Each row is one of 7 point defects in crystals that contain molybdenum. The columns give the change in volume per atom and distance to the site's neighbours. These are calculated values (PET-MAD-S 1.6, UPET).

| crystal | crystal structure | defect | change in volume (%) | mean distance to neighbours (Å) |
|---|---|---|---|---|
| TiMo7N8 | P3m1 | C-doped, cell of 32 atoms | 0.6 | 2.15 |
| NbMoCN | R3m | 25% O | 0.3 | 2.33 |
| Al5Mo | R-3c | 10% Ga | 0.0 | 2.78 |
| WMoN2 | P3m1 | 6.25% O | 0.5 | 2.27 |
| TaWMo | I4mm | 11.1% Nb | 0.5 | 2.98 |
| MoSiGe | I4mm | W-doped, cell of 27 atoms | 0.0 | 2.66 |
| MoSiC2 | P6_3mc | 25% Nb | 1.5 | 2.08 |

Crystals with a larger distance to the site's neighbours tend to have a smaller change in volume per atom. Take TaWMo with 11.1% Nb and W-doped MoSiGe. The distance to the site's neighbours of TaWMo with 11.1% Nb is larger (2.98 Å vs. 2.66 Å), but its change in volume per atom is larger (0.5 % vs. 0.0 %). This goes against the trend.